# Band gaps of crystals of space group P-6m2

Take 10 crystals of space group P-6m2. Their band gaps, as listed below, were obtained from rSCAN calculations in GPAW. The geometries were fixed in advance. They had been relaxed with rev-vdW-DF2. The mean atomic mass is given by the composition. The calculations do not produce it.

| crystal | mean atomic mass (u) | band gap (eV) |
|---|---|---|
| Al2PN | 25 | 0.81 |
| GeSiC2 | 31 | 1.70 |
| ZrSiC2 | 36 | 0.00 |
| CdSiS2 | 51 | 0.00 |
| W3MoS8 | 75 | 0.98 |
| TiMoSe4 | 77 | 0.00 |
| TiMoTe2S2 | 77 | 0.00 |
| In2PI | 97 | 0.52 |
| W3MoSe8 | 107 | 1.01 |
| W3MoTe8 | 139 | 0.84 |

The band gap and the mean atomic mass do not track each other here. Knowing one tells you little about the other.